We calculate the volume per atom and density of 17 crystals that contain carbon. We use PBEsol and run the calculations in SIESTA. The table below shows the results. The mean atomic mass is not a calculated result. It follows from the formula alone.

| crystal | volume per atom (Å³) | mean atomic mass (u) | density (g/cm³) |
|---|---|---|---|
| SiGeC (Ima2) | 13.732 | 38 | 4.54 |
| In2Co6CN (Fm-3m) | 11.025 | 61 | 9.18 |
| Sc3C2I (P-3m1) | 16.608 | 48 | 4.76 |
| Mo3C2 (P6_3/mmc) | 11.960 | 62 | 8.66 |
| AlCo3C (Pm-3m) | 10.042 | 43 | 7.14 |
| Si4GeC3 (Cm) | 12.395 | 28 | 3.70 |
| Ta5AlC6 (P-3m1) | 10.767 | 84 | 12.90 |
| GeC (Cm) | 12.509 | 42 | 5.62 |
| Si5GeC6 (P31m) | 10.724 | 24 | 3.68 |
| Nb5CN4 (R-3m) | 10.697 | 53 | 8.27 |
| SiC (Fmmm) | 11.441 | 20 | 2.91 |
| Nb2GeC (P6_3/mmc) | 14.168 | 68 | 7.92 |
| TiVC2 (Fd-3m) | 9.329 | 31 | 5.47 |
| Hf3CN2 (P6_322) | 11.745 | 96 | 13.56 |
| CO2 (Fd-3m) | 10.674 | 15 | 2.28 |
| Si7C (Pmm2) | 17.389 | 26 | 2.49 |
| SiGeC6 (P-4m2) | 8.372 | 22 | 4.28 |

- CO2 shows the lowest density, 2.28 g/cm³. Hf3CN2 shows the highest, 13.56 g/cm³.
- As a rule, a higher density comes with a higher mean atomic mass. The rule is a tendency, not a law.
- An exception is In2Co6CN against Nb2GeC: In2Co6CN has the higher density of the two (9.18 g/cm³ against 7.92 g/cm³), yet its mean atomic mass of 61 u is lower than that of Nb2GeC (68 u).
- Each atom of Nb2GeC occupies more space than one of In2Co6CN, at 14.168 Å³ against 11.025 Å³. This explains the lower density of Nb2GeC, even though its atoms are heavier.
- Another exception comes from GeC and Sc3C2I. The density of GeC is 5.62 g/cm³, and that of Sc3C2I is 4.76 g/cm³. So GeC has the higher density. Still, its mean atomic mass of 42 u is lower than the 48 u of Sc3C2I.
- Sc3C2I has heavier atoms than GeC, but it is still less dense. The reason is space: 16.608 Å³ per atom for Sc3C2I, 12.509 Å³ for GeC. With density as mass over volume per atom, the larger volume wins.
- Group the crystals. Those that contain nitrogen (3 of them) average 10.34 g/cm³ in density. The remaining ones average 5.45 g/cm³.